# Computed band gaps across crystals with the zinc-blende structure

The table below lists the band gaps of 8 crystals with the zinc-blende structure, calculated with G0W0@PBE in ABINIT. Prior to the calculations, each structure was relaxed with r2SCAN. Mean atomic mass in the table comes from the chemical formula, not from the calculations.

| crystal | mean atomic mass (u) | band gap (eV) |
|---|---|---|
| BN | 12.41 | 6.097 |
| AlP | 28.98 | 2.384 |
| BP | 20.89 | 1.982 |
| ZnTe | 96.49 | 1.918 |
| BAs | 42.87 | 1.830 |
| CdTe | 120.00 | 1.345 |
| SnC | 65.36 | 1.202 |
| BSb | 66.28 | 1.173 |

The largest band gap in the table belongs to BN (6.097 eV), the smallest to BSb (1.173 eV). As a general tendency, a larger band gap goes with a lower mean atomic mass in this table. One exception: ZnTe has the larger band gap (1.918 eV against 1.202 eV for SnC), yet its mean atomic mass (96.49 u) is higher than that of SnC (65.36 u). Each step in BN 6.097 eV, BP 1.982 eV, BAs 1.830 eV, BSb 1.173 eV swaps one element for a heavier member of the same group, and each step lowers the band gap.